Set out below are the bulk modulus and elastic constant C33 of 12 crystals of space group P-6m2. Every value was calculated with VASP, using rev-vdW-DF2.

| crystal | bulk modulus (GPa) | C33 (GPa) |
|---|---|---|
| GaP | 41.5 | 17 |
| AlP | 51.0 | 22 |
| BAs | 60.3 | 24 |
| GaBAsN | 69.0 | 25 |
| BP | 70.8 | 27 |
| GaTe | 24.6 | 29 |
| AlInTe2 | 22.7 | 30 |
| BN | 140.0 | 36 |
| CrMoS4 | 55.7 | 50 |
| WMoSe4 | 50.0 | 50 |
| WMoS4 | 58.8 | 53 |
| WMoO4 | 105.1 | 54 |

Of the crystals in the table, BN has the highest bulk modulus, at 140.0 GPa, and AlInTe2 the lowest, at 22.7 GPa. One looks in vain here for a systematic link between the elastic constant C33 and the bulk modulus.